### Change in volume per atom, distance to the site's neighbours, maximum atomic spin moment and density of states near the Fermi level of point defects in crystals that contain manganese

Listed here are 9 point defects in crystals that contain manganese with their change in volume per atom, distance to the site's neighbours, maximum atomic spin moment and density of states near the Fermi level, calculated at the PBEsol level using VASP.

```
crystal     crystal structure                      defect  change in volume (%)  mean distance to neighbours (Å)  max. spin moment of an atom (μB)  DOS within 0.4 eV of the Fermi level (states/eV per atom)
MnFePt6                P4/mmm                    8.33% Ag                 0.799                            2.760                               3.8                                                        0.9
Mn6Ni16Ge7              Fm-3m  Pb-doped, cell of 29 atoms                 3.741                            2.446                               3.6                                                        0.7
MnFe2Ni9                 Cmmm                    5.56% Ag                 2.600                            2.556                               3.3                                                        0.8
MnGaCo2               Heusler  Pb-doped, cell of 32 atoms                 2.679                            2.555                               2.8                                                        0.7
MnZn                CsCl type                      25% Ni                -2.301                            2.528                               2.7                                                        0.6
MnB2                   P6/mmm   O-doped, cell of 24 atoms                 1.604                            1.689                               2.1                                                        0.4
CsMn2P2                I4/mmm                      25% As                 1.948                            2.361                               1.8                                                        0.7
NbMnSi                  P-62m                    16.7% Ga                 0.881                            2.484                               0.6                                                        0.8
Mn2AlB2                  Cmmm                      25% Mo                 7.380                            2.224                               0.6                                                        0.6
```

The distance to the site's neighbours does not separate Pb-doped Mn6Ni16Ge7 and NbMnSi with 16.7% Ga (2.446 Å against 2.484 Å), but the maximum atomic spin moment does, at 3.6 μB and 0.6 μB. The table shows a general trend of larger maximum atomic spin moments in crystals with larger distances to the site's neighbours. The tendency does not hold for NbMnSi with 16.7% Ga and O-doped MnB2. The distance to the site's neighbours is 2.484 Å for NbMnSi with 16.7% Ga and 1.689 Å for O-doped MnB2, so it is larger for NbMnSi with 16.7% Ga, whereas the maximum atomic spin moment of NbMnSi with 16.7% Ga (0.6 μB) is smaller than that of O-doped MnB2 (2.1 μB). Pb-doped MnGaCo2 and Pb-doped Mn6Ni16Ge7 also depart from the tendency. Although the distance to the site's neighbours of Pb-doped MnGaCo2 is larger, at 2.555 Å compared with 2.446 Å for Pb-doped Mn6Ni16Ge7, its maximum atomic spin moment (2.8 μB) is smaller than that of Pb-doped Mn6Ni16Ge7 (3.6 μB).